Band gaps for a set of crystals of three elements

The table lists the band gaps of 8 crystals of three elements, as calculated with r2SCAN in GPAW. No calculation is involved in the mean atomic mass, which is given by the formula of each crystal.

```json
[
  {"crystal": "Bi2Te2Se", "structure": "R-3m", "mean atomic mass (u)": 150, "band gap (eV)": 0.71},
  {"crystal": "BiTeBr", "structure": "P3m1", "mean atomic mass (u)": 139, "band gap (eV)": 1.74},
  {"crystal": "ZnCdSe2", "structure": "P-4m2", "mean atomic mass (u)": 84, "band gap (eV)": 1.28},
  {"crystal": "SnSeS", "structure": "P3m1", "mean atomic mass (u)": 77, "band gap (eV)": 1.35},
  {"crystal": "MoSeS", "structure": "P-3m1", "mean atomic mass (u)": 69, "band gap (eV)": 1.09},
  {"crystal": "ZrSeS", "structure": "P3m1", "mean atomic mass (u)": 67, "band gap (eV)": 1.05},
  {"crystal": "CrSBr", "structure": "Pmmn", "mean atomic mass (u)": 55, "band gap (eV)": 0.96},
  {"crystal": "BaTiO3", "structure": "cubic perovskite", "mean atomic mass (u)": 47, "band gap (eV)": 2.20}
]
```

Values of band gap extend from 0.71 eV, calculated for Bi2Te2Se, up to 2.20 eV, calculated for BaTiO3. No clear relation between the band gap and the mean atomic mass is apparent in this table.